The density and volume per atom shown here were obtained from r2SCAN calculations in GPAW for 8 crystals that contain platinum.

| crystal | structure | density (g/cm³) | volume per atom (Å³) |
|---|---|---|---|
| LiLu2Pt | Heusler | 11.39 | 20.12 |
| Zr4Pt7Ge6 | Im-3m | 12.50 | 16.93 |
| CaCu2Pt3 | Cmmm | 12.39 | 16.81 |
| Pt4Si3Ge | P2_1 | 12.52 | 15.53 |
| PtWMo2 | Amm2 | 15.29 | 15.50 |
| NiPt2Ge2 | Amm2 | 13.05 | 15.12 |
| VPt2 | Immm | 16.81 | 14.53 |
| CuPt | P4/mmm | 15.81 | 13.58 |

At the top end, the volume per atom of LiLu2Pt was 20.12 Å³. At the bottom end was CuPt, with a volume per atom of 13.58 Å³. I found that a larger volume per atom usually went together with a lower density. The trend was broken by Zr4Pt7Ge6 and CaCu2Pt3: although the volume per atom of Zr4Pt7Ge6 (16.93 Å³) was larger than that of CaCu2Pt3 (16.81 Å³), its density (12.50 g/cm³) was higher than that of CaCu2Pt3 (12.39 g/cm³). Each density followed from the mean atomic mass divided by the volume per atom. Since the masses were in u and the volumes in Å³, the values were multiplied by 1.6605 to get g/cm³. Pt4Si3Ge and PtWMo2 had almost the same volume per atom (15.53 Å³ and 15.50 Å³), but their density differed clearly, at 12.52 g/cm³ and 15.29 g/cm³.